Below are the energy above the bulk and ionisation energy of 8 sheets that contain bismuth. The values are results of PBE+D3(BJ) calculations carried out with GPAW 26.7.0.

```
crystal             form  energy above the bulk (J/m²)  ionisation energy (eV)
BiAsN2F2        2 layers                          0.32                   6.030
Bi2Te3          3 layers                          0.46                   4.885
BiI3            4 layers                          0.22                   6.336
BiIO        single layer                          0.31                   6.265
InBiTeSe2   single layer                          0.40                   5.269
LiBiCl4     single layer                          0.18                   7.438
Bi4Se3S3        2 layers                          0.37                   5.764
Bi4BrCl3O4      2 layers                          0.39                   7.302
```

The energy above the bulk is highest for Bi2Te3 (0.46 J/m²) and lowest for LiBiCl4 (0.18 J/m²). A higher ionisation energy usually goes together with a lower energy above the bulk in this table. One exception is Bi4BrCl3O4. Its ionisation energy is higher than that of BiAsN2F2 (7.302 eV against 6.030 eV), but its energy above the bulk, 0.39 J/m², is higher than that of BiAsN2F2, 0.32 J/m².